The table below lists the calculated distance to the site's neighbours, density of states near the Fermi level and change in volume per atom of 9 point defects in crystals that contain nickel, obtained with PBEsol in VASP.

```
crystal       crystal structure                                           defect  mean distance to neighbours (Å)  DOS within 0.4 eV of the Fermi level (states/eV per atom)  change in volume (%)
Ni2B                     I4/mcm                                          12.5% S                            2.230                                                      0.546                 3.672
HfCoNiSi2                 I-4m2                       Fe-doped, cell of 25 atoms                            2.236                                                      0.649                 0.082
NiSi2                  fluorite                                           25% Cu                            2.391                                                      0.323                 3.284
HfNi2Si2                 I4/mmm                       Al-doped, cell of 25 atoms                            2.401                                                      0.434                 1.380
NiS                   NiAs type                                         16.7% Cr                            2.427                                                      0.734                 1.424
Fe3NiB2                    Cmcm                       Ag-doped, cell of 24 atoms                            2.540                                                      0.813                 3.396
VNi2                       Immm  20% Nb, −0.5% biaxial strain in the (100) plane                            2.552                                                      0.848                 2.294
TiNi2PdSi4                   Pm                                           25% Al                            2.657                                                      0.605                 1.450
Ni5Pt3Si2Ge2               P3m1                                         11.1% Zn                            2.706                                                      0.380                 1.617
```

Reading down the column, Ni5Pt3Si2Ge2 with 11.1% Zn has the largest distance to the site's neighbours, 2.706 Å, and Ni2B with 12.5% S the smallest, 2.230 Å. If the crystals are sorted by density of states near the Fermi level, the distance to the site's neighbours column does not follow in any clear way.